For 9 crystals of space group P2/m, the degree of spin polarisation near the Fermi level and formation energy were calculated with PBEsol, using VASP, and are collected in the table below.

| crystal | degree of spin polarisation (%) | formation energy (eV/atom) |
|---|---|---|
| FeCoNiPd | 68 | 0.05 |
| CoAgAu2Sn4 | 6 | -0.13 |
| CoCuPt2 | 67 | -0.02 |
| CoNi2Pd | 78 | 0.08 |
| MnFe4Pt5 | 24 | -0.20 |
| Co5Cu | 70 | 0.08 |
| FeNiP4 | 20 | -0.56 |
| MnGaSe2I | 14 | -0.22 |
| VPtTe4 | 47 | -0.29 |

As a tendency, a higher formation energy goes with a higher degree of spin polarisation near the Fermi level. A few crystals may depart from it. An exception can be seen in CoAgAu2Sn4 and VPtTe4. With a formation energy of -0.13 eV/atom against -0.29 eV/atom, CoAgAu2Sn4 has the higher formation energy, and still its degree of spin polarisation near the Fermi level is lower: 6 % against 47 % for VPtTe4. Of the crystals in the table, CoNi2Pd has the highest degree of spin polarisation near the Fermi level (78 %) and CoAgAu2Sn4 has the lowest degree of spin polarisation near the Fermi level (6 %). If we take only the 5 crystals that contain cobalt, the mean degree of spin polarisation near the Fermi level is 58 %. The crystals outside this group give a mean of 26 %.